Table of ionisation energy, electron affinity and band gap: films that contain oxygen

This table holds the ionisation energy, electron affinity and band gap of 7 films that contain oxygen, calculated with LAK in VASP. I did not relax the structures with the method used for these numbers. They were relaxed with PBEsol first.

```
crystal         crystal structure                   film  ionisation energy (eV)  electron affinity (eV)  band gap (eV)
LaCuSeO(100)               P4/nmm                  8.0 Å                     3.7                    2.00            1.7
ZrHfO4(010)                  Pmmn                  3.6 Å                     6.5                    2.24            4.2
LiAlO2(001)              P4_12_12                  4.7 Å                     6.4                    2.41            4.0
AlGaCu2O4(001)               Pnnm                  7.3 Å                     4.7                    3.48            1.3
InAgO2(11-20)                R-3m                  8.2 Å                     5.2                    4.33            0.9
TiGe2O6(001)                   C2                 11.6 Å                     8.8                    4.56            4.2
GeO2(101)                       –  7 Å, O at the surface                     7.8                    4.70            3.1
```

On the whole, the ionisation energy is higher where the band gap is larger. One pair that does not fit is LaCuSeO(100) (band gap 1.7 eV, ionisation energy 3.7 eV) and InAgO2(11-20) (band gap 0.9 eV, ionisation energy 5.2 eV). The band gap of LaCuSeO(100) is larger, and still its ionisation energy is lower.